Density, mean nearest-neighbour distance and formation energy computed for crystals that contain antimony

For 6 crystals that contain antimony, density, mean nearest-neighbour distance and formation energy were calculated with r2SCAN using the unnamed plane-wave code and are tabulated below.

| crystal | structure | density (g/cm³) | mean nearest-neighbour distance (Å) | formation energy (eV/atom) |
|---|---|---|---|---|
| GaIn3Sb2P2 | R3m | 5.2 | 2.5784 | −0.2756 |
| AlGaIn2Sb3As | Cm | 5.2 | 2.6076 | −0.2837 |
| Ga2In2Sb3P | R3m | 5.3 | 2.6182 | −0.1880 |
| Ga5Sb3As2 | Imm2 | 5.5 | 2.5285 | −0.3009 |
| AlIn3Au2Sb6 | C222 | 6.5 | 2.7140 | −0.0583 |
| In2AuSb2 | Aea2 | 8.7 | 2.8898 | −0.0333 |

Crystals with a higher formation energy mostly have a larger mean nearest-neighbour distance. GaIn3Sb2P2 is an exception: its formation energy is higher than that of AlGaIn2Sb3As (−0.2756 eV/atom against −0.2837 eV/atom), yet its mean nearest-neighbour distance is smaller (2.5784 Å against 2.6076 Å). The formation energy is highest for In2AuSb2 (−0.0333 eV/atom) and lowest for Ga5Sb3As2 (−0.3009 eV/atom).